# Calculated minimum direct gap and effective hole mass of crystals that contain tungsten

For 6 crystals that contain tungsten, the minimum direct gap and effective hole mass given below were obtained from GLLB-SC calculations performed with GPAW 26.7.0. All structures used here were relaxed beforehand with r2SCAN+rVV10. The mean atomic mass listed in the table follows from the composition and requires no calculation.

| crystal | structure | mean atomic mass (u) | minimum direct gap (eV) | hole mass (mₑ) |
|---|---|---|---|---|
| W2Mo2Se7S | P3m1 | 95.4 | 0.88 | 1.28 |
| WTe2 | P6_3/mmc | 146.3 | 1.31 | 0.45 |
| W2Te2SeS | P3m1 | 122.3 | 1.32 | 0.98 |
| WMoTeSe3 | Cm | 107.4 | 1.49 | 1.11 |
| WMo3Se8 | Pmm2 | 92.0 | 1.64 | 1.00 |
| W4TeS7 | R3m | 90.6 | 2.08 | 0.86 |

Crystals with a larger minimum direct gap tend to have a lower mean atomic mass. One departure from the trend involves W2Te2SeS and W2Mo2Se7S: W2Te2SeS has the larger minimum direct gap of the two (1.32 eV versus 0.88 eV) but the higher mean atomic mass (122.3 u versus 95.4 u).